## Crystals of space group P-4m2 that contain oxygen: density and band gap

Listed here are 10 crystals of space group P-4m2 that contain oxygen together with their density and band gap. The calculations used PBE as implemented in the unnamed plane-wave code.

```
crystal  density (g/cm³)  band gap (eV)
Zn2InO               6.1           0.00
Be3CdO4              4.8           1.81
Ti3SnO8              4.4           2.13
ZrSi3O8              2.1           4.66
Mg2O                 2.2           0.00
Y2SiO                4.4           0.00
MgZn5O6              5.0           0.96
K2TaO3               3.5           0.00
Mg2SO                2.4           1.54
LaO4                 3.1           0.00
```

No clear trend links density to band gap in this set.